Values of Poisson's ratio, Debye temperature, shear modulus and minimum direct gap across crystals that contain magnesium

This table holds the Poisson's ratio, Debye temperature, shear modulus and minimum direct gap for 14 crystals that contain magnesium. None of it is measured: the numbers were computed with PBE, using the unnamed plane-wave code.

| crystal | structure | Poisson's ratio | elastic Debye temperature (K) | shear modulus (GPa) | minimum direct gap (eV) |
|---|---|---|---|---|---|
| MgCo2O4 | Pmmn | 0.375 | 459.6 | 42.82 | 0.6 |
| Mg3CdSeS3 | Amm2 | 0.343 | 281.4 | 18.19 | 1.9 |
| MgTe | wurtzite | 0.341 | 186.6 | 12.06 | 2.4 |
| Mg6Te2SeS3 | P31m | 0.340 | 257.5 | 15.74 | 2.0 |
| MgCu2SiS4 | Pmn2_1 | 0.324 | 367.5 | 29.02 | 1.6 |
| Mg3Zn3N4 | P2/m | 0.323 | 439.0 | 40.39 | 0.9 |
| MgPb2TeSe2 | Immm | 0.307 | 186.3 | 20.51 | 1.3 |
| Mg2Zn3Te3Se2 | R3m | 0.307 | 222.5 | 19.06 | 0.7 |
| MgGa2O4 | spinel | 0.299 | 584.5 | 75.61 | 3.1 |
| MgZnSi4O10 | Amm2 | 0.296 | 714.7 | 81.05 | 4.3 |
| MgGeAs2 | Pna2_1 | 0.293 | 280.7 | 24.81 | 0.6 |
| MgGa2O4 | Imma | 0.277 | 631.1 | 89.35 | 2.5 |
| Mg3CdO4 | P2/m | 0.253 | 621.5 | 82.86 | 1.8 |
| MgSiO3 | C2/m | 0.227 | 741.3 | 77.29 | 4.8 |

The highest shear modulus belongs to MgGa2O4 (Imma), with 89.35 GPa, and the lowest shear modulus to MgTe, with 12.06 GPa. If you sort by Debye temperature, you will see the shear modulus climb along with it for most of the crystals, though not for every one. Take Mg6Te2SeS3 (Debye temperature 257.5 K, shear modulus 15.74 GPa) and MgPb2TeSe2 (Debye temperature 186.3 K, shear modulus 20.51 GPa). The first has the higher Debye temperature, but its shear modulus is lower, which goes against the trend. If we take only the 6 crystals that contain oxygen, the shear modulus averages 74.83 GPa. Over the remaining crystals it averages 22.47 GPa.

Keep in mind that these calculations say nothing about whether every one of these crystals can actually be made. Some exist only on paper.